**The distance to the site's neighbours, density of states near the Fermi level and change in volume per atom of point defects in crystals that contain tungsten**

This table covers 6 point defects in crystals that contain tungsten. The distance to the site's neighbours, density of states near the Fermi level and change in volume per atom shown for each were computed with PBEsol, and the runs were done in the unnamed code.

```
crystal    crystal structure                      defect  mean distance to neighbours (Å)  DOS within 0.4 eV of the Fermi level (states/eV per atom)  change in volume (%)
WMo                CsCl type                    6.25% Pb                           2.8275                                                       0.51                   1.4
Ta2NbW5                 P2/m                      25% Hf                           2.7972                                                       0.65                   0.8
W                        bcc  La-doped, cell of 32 atoms                           2.7768                                                       0.48                   1.5
WSi2                  I4/mmm  Bi-doped, cell of 48 atoms                           2.7358                                                       0.15                   2.1
WMoSi2Ge2               Amm2  Mn-doped, cell of 36 atoms                           2.6155                                                       0.22                  -0.9
WP2                   Cmc2_1                     6.25% C                           1.8753                                                       0.21                  -2.3
```

The density of states near the Fermi level is highest for Ta2NbW5 with 25% Hf, with 0.65 states/eV per atom, and lowest for Bi-doped WSi2, with 0.15 states/eV per atom. Crystals with a higher density of states near the Fermi level mostly have a larger distance to the site's neighbours as well, though the trend is not strict. Compare Ta2NbW5 with 25% Hf and WMo with 6.25% Pb. The density of states near the Fermi level is higher for Ta2NbW5 with 25% Hf (0.65 states/eV per atom against 0.51 states/eV per atom), but the distance to the site's neighbours of Ta2NbW5 with 25% Hf is smaller (2.7972 Å against 2.8275 Å), contrary to the trend.